A table of maximum shift of a host atom and defect formation energy for point defects in crystals that contain phosphorus

The table below lists the maximum shift of a host atom and defect formation energy of 7 point defects in crystals that contain phosphorus. All values were calculated with r2SCAN using the unnamed plane-wave code.

```
crystal     crystal structure                                           defect  max. shift of a host atom (Å)  defect formation energy (eV)
In5Sb2AsP2                 Cm                As interstitial, cell of 31 atoms                           1.20                          2.31
NbPS                     Immm                 P interstitial, cell of 31 atoms                           1.11                          3.78
Ga5AsP2N2                 R3m                 H interstitial, cell of 41 atoms                           0.73                          0.10
NbP                    I4_1md                Nb interstitial, cell of 37 atoms                           0.47                          8.37
InBP2                    P3m1               In-on-B antisite, cell of 36 atoms                           0.45                         -1.29
TaNb3PN3                   Pm  P-on-N antisite (site 1 of 3), cell of 32 atoms                           0.13                          1.20
Ta2Mo2AsP3                 Cm       Mo vacancy (site 1 of 2), cell of 23 atoms                           0.11                          2.41
```

Knowing the maximum shift of a host atom of a crystal here tells us little about its defect formation energy. Among the crystals in the table, the As interstitial in In5Sb2AsP2 has the largest maximum shift of a host atom (1.20 Å), and the Mo vacancy in Ta2Mo2AsP3 has the smallest maximum shift of a host atom (0.11 Å). These energies describe neutral defects, where any added or removed atoms are exchanged with the pure elements.